### Boron interstitials compared by density of states near the Fermi level and defect formation energy

The table lists density of states near the Fermi level and defect formation energy for 10 boron interstitials. All values were calculated with PBE in VASP 6.6.1.

```
crystal  crystal structure                            defect  DOS within 0.4 eV of the Fermi level (states/eV per atom)  defect formation energy (eV)
IrO2              P4_2/mnm  B interstitial, cell of 25 atoms                                                      0.422                           0.2
NbN                WC type  B interstitial, cell of 37 atoms                                                      0.202                           4.3
TaSi2                 Fddd  B interstitial, cell of 37 atoms                                                      0.325                           2.5
Ru                     hcp  B interstitial, cell of 37 atoms                                                      0.813                           1.1
Zr2TiN3              P-3m1  B interstitial, cell of 25 atoms                                                      0.367                           4.1
ZrN              NiAs type  B interstitial, cell of 37 atoms                                                      0.273                           3.9
Mo3B2               P4/mbm  B interstitial, cell of 31 atoms                                                      0.534                           2.9
PtSb             NiAs type  B interstitial, cell of 33 atoms                                                      0.464                           2.4
Sb                    R-3m  B interstitial, cell of 33 atoms                                                      0.337                           2.7
Ta2NbN3             Pmc2_1  B interstitial, cell of 25 atoms                                                      0.243                           4.4
```

The density of states near the Fermi level spans from 0.202 states/eV per atom for the B interstitial in NbN to 0.813 states/eV per atom for the B interstitial in Ru. The trend is negative. A higher defect formation energy usually comes with a lower density of states near the Fermi level.

The trend fails for the B interstitial in Zr2TiN3 and the B interstitial in TaSi2. By defect formation energy, the B interstitial in Zr2TiN3 is ahead: 4.1 eV against 2.5 eV. By density of states near the Fermi level, the result is higher for the B interstitial in Zr2TiN3: 0.367 states/eV per atom against 0.325 states/eV per atom. Of the crystals listed, 4 contain nitrogen. On average, their density of states near the Fermi level is 0.271 states/eV per atom. For the others it is 0.482 states/eV per atom. The defects carry no charge. The energies assume atoms are exchanged with the pure elements.